Films that contain phosphorus compared by band gap, ionisation energy and electron affinity

Calculations with rSCAN in VASP 6.6.1 give the band gap, ionisation energy and electron affinity shown here. The set holds 10 films that contain phosphorus. Structure relaxation was done separately, with PBE.

```
crystal          crystal structure    film  band gap (eV)  ionisation energy (eV)  electron affinity (eV)
Al5As3P2(11-20)                R3m   6.0 Å           0.56                   5.701                    5.15
Al2AsP(11-20)                  R3m   9.9 Å           1.19                   5.810                    4.62
AlGaPN(11-20)                 P3m1   8.9 Å           0.85                   5.419                    4.57
Al5As2P3(11-20)                R3m   7.9 Å           1.59                   5.909                    4.32
Al2InAs2P(100)                Imm2   8.2 Å           1.52                   5.629                    4.11
AlGa2P2N(010)                   Cm   7.3 Å           2.04                   5.843                    3.80
AlP(11-20)                wurtzite   3.9 Å           2.53                   6.271                    3.74
Al3PN2(110)                 Cmc2_1  15.1 Å           2.82                   5.965                    3.15
GaP(0001)                     R-3m   6.4 Å           2.02                   5.095                    3.07
Na5SrCaP3(100)               I-4m2   9.9 Å           0.23                   2.467                    2.23
```

Ionisation energy spans from 2.467 eV for Na5SrCaP3(100) to 6.271 eV for AlP(11-20). So AlP(11-20) has the highest ionisation energy and Na5SrCaP3(100) the lowest ionisation energy. As a rule, a larger band gap goes with a higher ionisation energy. Some crystals may not follow it. GaP(0001) goes against this. Its band gap is larger than that of Al5As3P2(11-20), 2.02 eV against 0.56 eV. Yet its ionisation energy is lower: 5.095 eV against 5.701 eV.